This section reports the minimum direct gap and ionisation energy of 8 films that contain phosphorus. The values were computed at the HSEsol level using VASP. Before these calculations, all structures were relaxed with r2SCAN.

| crystal | crystal structure | film | minimum direct gap (eV) | ionisation energy (eV) |
|---|---|---|---|---|
| Na3P(10-10) | P6_3/mmc | 4.3 Å | 0.49 | 2.50 |
| Al4InSb4P(100) | I-4 | 14.4 Å | 0.99 | 5.30 |
| AlGeP(11-20) | P3m1 | 9.8 Å | 0.93 | 5.41 |
| Ga2AsP(11-20) | R3m | 7.8 Å | 2.32 | 5.61 |
| AlGa2In2P5(11-20) | R3m | 7.9 Å | 2.30 | 5.85 |
| Al3As2P(11-20) | P3m1 | 6.0 Å | 1.12 | 5.91 |
| AlGa4P5(11-20) | R3m | 5.8 Å | 1.22 | 5.96 |
| Al3In2P5(11-20) | R3m | 4.0 Å | 2.91 | 6.29 |

The ionisation energy and the minimum direct gap tend to increase together. The tendency does not hold for Al3As2P(11-20) and Ga2AsP(11-20). Of the two, Al3As2P(11-20) has the higher ionisation energy, at 5.91 eV compared with 5.61 eV. Its minimum direct gap, however, is smaller: 1.12 eV compared with 2.32 eV. The mean minimum direct gap is 2.07 eV for the 3 crystals that contain indium. It is 1.22 eV for all other crystals in the table.